Crystals that contain nitrogen: effective hole mass and effective electron mass

Below are 8 crystals that contain nitrogen with their effective hole mass and effective electron mass. We computed them with PBE, using PySCF 2.15.1. The relaxed structures come from PBEsol.

```
crystal,structure,hole mass (mₑ),electron mass (mₑ)
BN,wurtzite,0.693,0.407
YAlInN3,P3m1,0.667,0.432
AlB3N4,P-43m,0.656,0.403
BN,zinc blende,0.521,0.383
InAlN2,P3m1,0.499,0.146
AlGa2N3,P3m1,0.461,0.207
YScAlN3,P3m1,0.429,0.275
Ca3PN,Pm-3m,0.229,0.270
```

Crystals with a larger effective electron mass mostly have a larger effective hole mass as well. Not all crystals follow this. YScAlN3 has a larger effective electron mass than InAlN2, 0.275 mₑ against 0.146 mₑ. Its effective hole mass, 0.429 mₑ, is still smaller than the 0.499 mₑ of InAlN2. The effective electron mass is largest for YAlInN3, with 0.432 mₑ, and smallest for InAlN2, with 0.146 mₑ.